## Longitudinal speed of sound and Young's modulus computed for crystals of space group P2_1/m

Using VASP 6.6.1 at the PBEsol level, we obtain the longitudinal speed of sound and Young's modulus for 10 crystals of space group P2_1/m. The table below summarizes them.

<table>
<tr><th>crystal</th><th>longitudinal speed of sound (km/s)</th><th>Young's modulus (GPa)</th></tr>
<tr><td>Si2SnN4</td><td>7.98</td><td>178.74</td></tr>
<tr><td>Si5Sn</td><td>6.80</td><td>128.03</td></tr>
<tr><td>Al2AsP</td><td>6.40</td><td>96.97</td></tr>
<tr><td>ZrHfO4</td><td>5.98</td><td>205.28</td></tr>
<tr><td>HfTiS4</td><td>5.03</td><td>104.22</td></tr>
<tr><td>ZrHfS4</td><td>4.95</td><td>106.67</td></tr>
<tr><td>TiSnO3</td><td>4.06</td><td>70.36</td></tr>
<tr><td>HfTiSe4</td><td>3.99</td><td>82.50</td></tr>
<tr><td>ZrHfSe4</td><td>3.99</td><td>86.51</td></tr>
<tr><td>NaClO3</td><td>3.64</td><td>18.57</td></tr>
</table>

A higher Young's modulus tends to go with a higher longitudinal speed of sound in this table. ZrHfO4 and Si5Sn depart from the trend. With a Young's modulus of 205.28 GPa, ZrHfO4 exceeds Si5Sn (128.03 GPa), yet the longitudinal speed of sound of ZrHfO4, 5.98 km/s, is lower than that of Si5Sn, 6.80 km/s. ZrHfS4 and Al2AsP form a further exception. ZrHfS4 has the higher Young's modulus (106.67 GPa against 96.97 GPa), but its longitudinal speed of sound of 4.95 km/s is lower than the 6.40 km/s of Al2AsP. ZrHfO4 shows the highest Young's modulus in the table (205.28 GPa), while NaClO3 shows the lowest (18.57 GPa).